This page lists the substitution energy and change in volume per atom of 9 point defects in crystals that contain nitrogen. I calculated all values with PBEsol in VASP 6.6.1.

| crystal | crystal structure | defect | substitution energy (eV) | change in volume (%) |
|---|---|---|---|---|
| Ga2InN3 | I-4m2 | Ge-doped, +2% biaxial strain in the (001) plane, cell of 30 atoms | 1.19 | 0.64 |
| TaNb2N3 | P-6m2 | V-doped, +1.5% biaxial strain in the (0001) plane, cell of 24 atoms | 0.52 | -0.77 |
| Sc2AlInN4 | Pmm2 | Sn-doped, cell of 32 atoms | 3.44 | 1.92 |
| SiGe5N8 | Pm | B-doped, cell of 28 atoms | 0.35 | -3.80 |
| ZrTi2CN2 | I4mm | P-doped, cell of 30 atoms | 4.48 | 4.13 |
| Al7GaN8 | Cmmm | Pb-doped, cell of 32 atoms | 8.77 | 6.32 |
| GaInN2 | R3m | C-doped, cell of 28 atoms | 3.48 | 0.71 |
| Ge2SiN4 | Imma | Bi-doped, cell of 28 atoms | 5.71 | 5.51 |
| TiN | rock salt | Mo-doped, cell of 32 atoms | 3.00 | 0.33 |

I see a general tendency for a higher substitution energy to go with a larger change in volume per atom. C-doped GaInN2 does not fit the trend. Compared with Sn-doped Sc2AlInN4, its substitution energy is higher (3.48 eV against 3.44 eV), while its change in volume per atom is smaller (0.71 % against 1.92 %). Change in volume per atom ranges from -3.80 % for B-doped SiGe5N8 up to 6.32 % for Pb-doped Al7GaN8.

All defects here are neutral. Their energies refer to exchanging atoms with the pure elements.